## Calculated net spin moments per atom of crystals that contain platinum

In this table you will find 10 crystals that contain platinum. I computed their net spin moments per atom with LDA, running FLEUR. The crystal structures had been relaxed beforehand with a different method, PBE. The mean atomic mass is taken from the formula, so it is not a calculated result like the rest of the table.

| crystal | structure | net moment per atom (μB) | mean atomic mass (u) |
|---|---|---|---|
| Ni9PdPt2 | Cmmm | 0.560 | 85.40 |
| Ni12Pd2Pt | C2/m | 0.567 | 74.15 |
| CoNi9Pt2 | Cmmm | 0.677 | 81.44 |
| FeNi9Pt2 | P4/mmm | 0.733 | 81.19 |
| CoNiPdPt | Pmmm | 0.844 | 104.78 |
| Fe2PdPt5 | Fmmm | 0.906 | 149.19 |
| Fe6Pd5Pt | P4/mmm | 1.601 | 88.52 |
| DyPtBi | half-Heusler | 1.609 | 188.85 |
| Fe9PdPt2 | P4/mmm | 2.017 | 83.27 |
| Fe9CoPt2 | P4/mmm | 2.189 | 79.31 |

If we sort the table by net spin moment per atom, Ni9PdPt2 comes at one end with 0.560 μB and Fe9CoPt2 at the other with 2.189 μB. If there is a connection between net spin moment per atom and mean atomic mass in these crystals, the table does not show it clearly. The 5 crystals that contain nickel have a mean net spin moment per atom of 0.676 μB, the others one of 1.664 μB.